**Crystals with the cubic Laves structure: minimum optical phonon frequency, Debye temperature and longitudinal speed of sound**

We list 11 crystals with the cubic Laves structure in the table below. Each row shows the minimum optical phonon frequency, Debye temperature and longitudinal speed of sound of one crystal. These values were computed with PET-OMAD-S in UPET.

```
crystal  min. optical phonon at Γ (cm⁻¹)  elastic Debye temperature (K)  longitudinal speed of sound (km/s)
V2Mo                                 169                         406.48                                 6.2
MgCu2                                103                         374.35                                 5.0
HfNi2                                 96                         358.81                                 4.8
MgW2                                 109                         334.91                                 4.9
LuRh2                                -33                         298.40                                 4.5
CaPd2                                 54                         289.92                                 4.5
ZrW2                                 140                         289.87                                 4.7
ZrMo2                                171                         272.48                                 5.1
SrPd2                                 82                         251.95                                 4.0
BaPd2                                 83                         214.65                                 3.6
RbBi2                                 42                         127.51                                 2.5
```

Among these crystals, the minimum optical phonon frequency is highest for ZrMo2 (171 cm⁻¹). It is lowest for LuRh2 (-33 cm⁻¹). In most cases, the crystal with the higher minimum optical phonon frequency also has the higher longitudinal speed of sound. BaPd2 and LuRh2 form an exception. BaPd2 has the higher minimum optical phonon frequency of the two, with 83 cm⁻¹ against -33 cm⁻¹. Its longitudinal speed of sound, however, is lower, with 3.6 km/s against 4.5 km/s. ZrW2 and MgCu2 form another exception. ZrW2 has the higher minimum optical phonon frequency, at 140 cm⁻¹ against 103 cm⁻¹. Yet its longitudinal speed of sound is lower, at 4.7 km/s against 5.0 km/s. Going down the group in CaPd2 54 cm⁻¹, SrPd2 82 cm⁻¹, BaPd2 83 cm⁻¹, the minimum optical phonon frequency increases step by step. By convention, the table reports an imaginary phonon frequency as a negative value. When such a value appears, the structure is not stable in this form.